### Crystals that contain zirconium: density of states near the Fermi level and Fermi velocity

The following table collects calculated density of states near the Fermi level and Fermi velocity for 7 crystals that contain zirconium. We obtain them with WC in Elk. PBE provides the relaxed crystal structures that these calculations start from. Unlike the other columns, the mean atomic mass comes from the formula alone, not from the calculations.

\begin{tabular}{lrrrr}
\hline
crystal & structure & DOS within 0.2 eV of the Fermi level (states/eV per atom) & mean Fermi velocity (×10⁵ m/s) & mean atomic mass (u) \\
\hline
ZrN & rock salt & 0.3 & 10.2 & 52.6 \\
ZrTaC2 & P4/mmm & 0.3 & 7.3 & 74.0 \\
ZrC & rock salt & 0.2 & 5.6 & 51.6 \\
ZrHf & R-3m & 1.5 & 4.4 & 134.9 \\
ZrTiSi2 & Pmmm & 0.5 & 4.4 & 48.8 \\
ZrCd & P4/nmm & 0.7 & 4.0 & 101.8 \\
ZrHf & CsCl type & 1.8 & 3.8 & 134.9 \\
\hline
\end{tabular}

Of all entries, ZrHf (CsCl type) has the highest density of states near the Fermi level, at 1.8 states/eV per atom, and ZrC the lowest density of states near the Fermi level, at 0.2 states/eV per atom. Crystals with a higher Fermi velocity mostly have a lower density of states near the Fermi level. ZrN runs against this tendency: its Fermi velocity is higher than that of ZrC (10.2 ×10⁵ m/s against 5.6 ×10⁵ m/s), yet its density of states near the Fermi level is higher (0.3 states/eV per atom against 0.2 states/eV per atom).